## Films that contain magnesium: mean nearest-neighbour distance and surface energy

For 11 films that contain magnesium, the table gives the mean nearest-neighbour distance and surface energy obtained from MACE-MPA-0+D3(BJ) calculations in MACE.

| crystal | crystal structure | film | mean nearest-neighbour distance (Å) | surface energy (J/m²) |
|---|---|---|---|---|
| MgSiN2(110) | I-42d | 8.1 Å | 1.791 | 2.75 |
| MgGeO3(100) | C2/m | 21.3 Å | 1.878 | 1.12 |
| MgHgO2(11-20) | P3m1 | 6.7 Å | 2.009 | 0.59 |
| Mg3ZnO4(11-20) | R-3m | 4.5 Å | 2.059 | 2.41 |
| MgZnO2(11-20) | R-3m | 7.5 Å | 2.063 | 2.20 |
| CaMgO2(10-10) | R-3m | 3.7 Å | 2.096 | 1.73 |
| Mg3Zn2O5(110) | I4/mmm | 4.2 Å | 2.119 | 1.09 |
| MgCdSe2(11-20) | R3m | 4.3 Å | 2.530 | 0.47 |
| MgCd4Te2Se3(11-20) | R3m | 8.8 Å | 2.646 | 0.38 |
| Mg4SiGe(101) | P4/mmm | 3.6 Å | 2.682 | 0.93 |
| MgTe(11-20) | wurtzite | 6.8 Å | 2.745 | 0.46 |

In general, a larger mean nearest-neighbour distance goes with a lower surface energy in this table. With a mean nearest-neighbour distance of 2.096 Å, CaMgO2(10-10) exceeds MgHgO2(11-20) (2.009 Å) in this respect, yet the surface energy of CaMgO2(10-10), 1.73 J/m², is higher than that of MgHgO2(11-20), 0.59 J/m². Of all entries, MgSiN2(110) shows the highest surface energy and MgCd4Te2Se3(11-20) the lowest, with 2.75 J/m² and 0.38 J/m² respectively.